### Hafnium-doped crystals: distance to the site's neighbours and change in volume per atom

Below are 14 hafnium-doped crystals. The columns give their distance to the site's neighbours and change in volume per atom. These values come from MACE-MPA-0 calculations in MACE 0.3.16.

```
crystal    crystal structure                      defect  mean distance to neighbours (Å)  change in volume (%)
Sc2C               CdI2 type  Hf-doped, cell of 27 atoms                             2.20                -0.999
PbTe               rock salt  Hf-doped, cell of 32 atoms                             2.97                -0.638
ZrTaC2                  R-3m  Hf-doped, cell of 28 atoms                             2.31                -0.342
InGaZnO4                 R3m  Hf-doped, cell of 49 atoms                             2.12                -0.006
CdS              zinc blende  Hf-doped, cell of 32 atoms                             2.43                 0.193
NbP                   I4_1md  Hf-doped, cell of 36 atoms                             2.56                 0.693
ZnTe                wurtzite  Hf-doped, cell of 36 atoms                             2.76                 0.710
Li2NbAsO6                 R3  Hf-doped, cell of 40 atoms                             2.09                 0.790
NbCr2            cubic Laves  Hf-doped, cell of 24 atoms                             2.94                 0.835
TiAg                  P4/nmm  Hf-doped, cell of 32 atoms                             2.94                 0.879
W                      Pm-3n  Hf-doped, cell of 32 atoms                             2.87                 1.118
Ti2CS               P6_3/mmc  Hf-doped, cell of 32 atoms                             2.23                 1.412
TiC                rock salt  Hf-doped, cell of 32 atoms                             2.22                 1.699
TiH                rock salt  Hf-doped, cell of 32 atoms                             2.18                 1.738
```

The largest distance to the site's neighbours belongs to Hf-doped PbTe, with 2.97 Å. The smallest belongs to Hf-doped Li2NbAsO6, with 2.09 Å. The change in volume per atom and the distance to the site's neighbours seem unrelated in this set. 4 crystals contain carbon. Their mean distance to the site's neighbours is 2.24 Å. The mean for the others is 2.59 Å.